Calculated band gap, electron affinity and ionisation energy for films that contain selenium

This table gives calculated values of the band gap, electron affinity and ionisation energy for 9 films that contain selenium. All calculations were carried out with r2SCAN in the unnamed code.

| crystal | crystal structure | film | band gap (eV) | electron affinity (eV) | ionisation energy (eV) |
|---|---|---|---|---|---|
| PbSeO3(001) | P2_1/m | 19.2 Å | 3.737 | 2.1 | 5.82 |
| ThSeO(100) | P4/nmm | 8.0 Å | 2.164 | 2.7 | 4.84 |
| Zn2Cd3Se2S3(11-20) | R3m | 4.0 Å | 2.617 | 3.6 | 6.18 |
| TlAgSe(010) | Pnma | 11.5 Å | 1.369 | 3.6 | 4.96 |
| GaCdSbSe(11-20) | R3m | 10.8 Å | 1.408 | 3.8 | 5.26 |
| BeCdHgSe3(11-20) | P3m1 | 8.1 Å | 1.691 | 4.2 | 5.93 |
| CdHgTeSe(11-20) | P3m1 | 9.1 Å | 1.305 | 4.4 | 5.69 |
| Cu2SiSe3(010) | Cc | 11.6 Å | 0.486 | 4.8 | 5.29 |
| InAgSe2(100) | P4/nmm | 7.8 Å | 0.191 | 5.0 | 5.17 |

At the top of the range for band gap is PbSeO3(001), with 3.737 eV. At the bottom is InAgSe2(100), with 0.191 eV. On the whole, the electron affinity is smaller where the band gap is larger. The trend does not hold everywhere. Compare BeCdHgSe3(11-20) and TlAgSe(010), with a band gap of 1.691 eV and 1.369 eV respectively. Although BeCdHgSe3(11-20) has the larger band gap, its electron affinity of 4.2 eV is larger than the 3.6 eV found for TlAgSe(010).